## Crystals of three elements compared by mean nearest-neighbour distances

For 12 crystals of three elements, the mean nearest-neighbour distances given here were computed with PBEsol, using SIESTA. Mean atomic masses are listed for reference. They follow from the formulas rather than from the calculations.

```
crystal	structure	mean atomic mass (u)	mean nearest-neighbour distance (Å)
Y2PCl3	P4/mmm	52.52	2.6463
Ba2TiTe4	I4/mmm	118.99	2.9266
HfNbC2	P4/mmm	73.85	2.2630
NaScF4	R-3m	23.99	2.1227
K2SnCl6	Fm-3m	45.51	2.6878
GaCuSe2	R-3m	72.80	2.3555
InAgO	C2/c	79.56	2.1678
CuScO2	R-3m	35.12	1.8990
Mg3ZnS4	Pm-3m	33.32	2.5830
Zn7Se2S5	I-4m2	55.42	2.3567
TaSbSe5	I4mm	99.65	2.4849
Ca2LiAl3	C2/m	28.01	2.9808
```

The largest mean nearest-neighbour distance in the set belongs to Ca2LiAl3 (2.9808 Å), and the smallest belongs to CuScO2 (1.8990 Å). Across these crystals, knowing the mean nearest-neighbour distance says little about the mean atomic mass.